Density and mean nearest-neighbour distance across crystals of space group P-62m

Here are the density and mean nearest-neighbour distance of 10 crystals of space group P-62m, as obtained from PBEsol calculations with the unnamed code. Unlike the other columns, the mean atomic mass comes from the formula, not from the calculations.

```
crystal  mean atomic mass (u)  density (g/cm³)  mean nearest-neighbour distance (Å)
TaFeGe                  103.1            12.49                               2.4652
ZrTiGe                   70.6             6.64                               2.6745
Ge                       72.6             6.55                               2.8434
YMgAu                   103.4             7.96                               2.8481
BaNaP                    63.8             3.85                               3.0880
MgGaAu                   97.0             9.38                               2.7257
TiPdGe                   75.6             8.24                               2.5492
HfO                      97.2            13.18                               2.1533
BaF2                     58.4             5.61                               2.6388
Al                       27.0             2.70                               2.7674
```

The extremes of the mean nearest-neighbour distance are BaNaP at 3.0880 Å and HfO at 2.1533 Å. The mean nearest-neighbour distance and the density tend to move in opposite directions in this table. YMgAu has a larger mean nearest-neighbour distance than BaF2 (2.8481 Å vs. 2.6388 Å), yet the density of YMgAu is higher: 7.96 g/cm³ vs. 5.61 g/cm³.